Calculated values of outward shift of the neighbours and density of states near the Fermi level are tabulated for 12 point defects in crystals that contain copper. The method is PBEsol and the program VASP.

\begin{tabular}{lrrrr}
\hline
crystal & crystal structure & defect & mean outward shift of neighbours (Å) & DOS within 0.4 eV of the Fermi level (states/eV per atom) \\
\hline
TiAl8Cu2Rh & P422 & Cu vacancy (site 1 of 2), cell of 23 atoms & -0.056 & 0.51 \\
Al8CuPtW2 & P4/mmm & Pt-on-Al antisite, cell of 24 atoms & -0.059 & 0.34 \\
Cu3Au & Cu3Au type & Au-on-Cu antisite, cell of 32 atoms & 0.053 & 0.29 \\
Al7Cu & C2/m & Cu-on-Al antisite (site 3 of 4), cell of 32 atoms & -0.047 & 0.37 \\
Al4CuRu & R-3m & Cu-on-Ru antisite, cell of 24 atoms & 0.025 & 0.38 \\
Al3Cu2 & Immm & Al vacancy (next to 7 Al and 5 Cu), cell of 34 atoms & -0.055 & 0.35 \\
SrCu2Sb2 & P4/nmm & Cu-on-Sb antisite (4-fold site), cell of 30 atoms & -0.048 & 0.28 \\
Al4CuPt & P4/mmm & Pt-on-Cu antisite, cell of 24 atoms & 0.036 & 0.36 \\
Al8Cu2PtRu & C222 & Al vacancy (next to 11 Al, 2 Cu and 2 Pt), cell of 35 atoms & -0.017 & 0.42 \\
CuAgRu & I4mm & Ru vacancy, cell of 26 atoms & -0.024 & 0.80 \\
Sr2Cu2SiGe & Pmm2 & Ge vacancy, cell of 23 atoms & 0.181 & 0.49 \\
Al2CuS4 & – & Cu vacancy, sheet, cell of 27 atoms & 0.730 & 0.22 \\
\hline
\end{tabular}

The density of states near the Fermi level and the outward shift of the neighbours appear unrelated for these crystals.